**Table of maximum zone-centre phonon frequency without LO shift, density and volume per atom for crystals of three elements**

This table holds calculated values of the maximum zone-centre phonon frequency without LO shift, density and volume per atom for 16 crystals of three elements. All calculations used MACE-MPA-0 and were run in MACE 0.3.16.

```
crystal   structure  max. phonon at Γ, no LO shift (cm⁻¹)  density (g/cm³)  volume per atom (Å³)
Hf4CuAg        C2/m                                 153.5           12.438                 19.70
CoCuRu         P3m1                                 226.0            9.937                 12.45
HfTiN2       P4/mmm                                 506.9            9.811                 10.76
Er3InN        Pm-3m                                 296.6            9.632                 21.74
Fe2Mo2N      P4/mmm                                 495.2            8.793                 12.00
Ti2Nb3N5       R-3m                                 531.0            7.130                 10.35
Ga2CO          R-3m                                 377.5            6.560                 10.60
Hf4TeS7         R3m                                 317.8            6.052                 24.37
VInSe4       P2_1/c                                 198.7            5.953                 22.39
ZrGeO3         Pnma                                 606.4            5.436                 12.94
LiNbO2     P6_3/mmc                                 534.6            5.390                 10.15
ScNbO4       P2_1/c                                 749.8            4.960                 11.26
YSc5N6         Pmmm                                 631.1            4.543                 12.11
Ti2N2O           Cc                                 743.3            4.355                 10.66
MgZr2O5        Cmcm                                 648.6            4.236                 14.05
Al3PN2       Cmc2_1                                 624.7            2.901                 13.35
```

In most cases, the crystal with the higher density has the lower maximum zone-centre phonon frequency without LO shift. Compare HfTiN2 and VInSe4: HfTiN2 has a higher density, 9.811 g/cm³ against 5.953 g/cm³, and still its maximum zone-centre phonon frequency without LO shift of 506.9 cm⁻¹ is higher than the 198.7 cm⁻¹ of VInSe4. The maximum zone-centre phonon frequency without LO shift ranges from 153.5 cm⁻¹ for Hf4CuAg to 749.8 cm⁻¹ for ScNbO4.